Computed density, Poisson's ratio and mean nearest-neighbour distance for crystals of space group I-4

For 13 crystals of space group I-4, we calculated the density, Poisson's ratio and mean nearest-neighbour distance with PBEsol, using GPAW 26.7.0, and the results are collected in the table below.

```
crystal     density (g/cm³)  Poisson's ratio  mean nearest-neighbour distance (Å)
Be2SiGeP4               3.0             0.21                                2.193
TiSnS4                  3.2             0.23                                2.289
AlGa4As5                4.9             0.26                                2.462
BeCdSi2As4              4.7             0.26                                2.346
GaInCdTe4               5.9             0.26                                2.686
Ga4Ge2SeS               4.8             0.27                                2.443
ZnCdSn2As4              5.6             0.29                                2.521
LiGa2CuTe4              5.4             0.31                                2.593
GaCuHg2Te4              7.1             0.33                                2.624
CaIn2Te4                5.4             0.34                                2.838
GaCuHg2Se4              7.0             0.35                                2.464
GaCuHg2S4               6.3             0.35                                2.350
Al2CuAuSe4              5.8             0.36                                2.429
```

The Poisson's ratio and the density largely move together, so a higher Poisson's ratio mostly comes with a higher density. The trend does not hold for Al2CuAuSe4 and GaCuHg2Te4. Although the Poisson's ratio of Al2CuAuSe4, 0.36, is higher than that of GaCuHg2Te4, 0.33, its density is lower, at 5.8 g/cm³ against 7.1 g/cm³.

The values of the Poisson's ratio span from 0.21, found for Be2SiGeP4, to 0.36, found for Al2CuAuSe4. Averaged over the 5 crystals that contain copper, the Poisson's ratio is 0.34, compared with 0.27 for the remaining ones. Calculations of this kind do not show whether all of these crystals can be made, and some of them exist only on paper.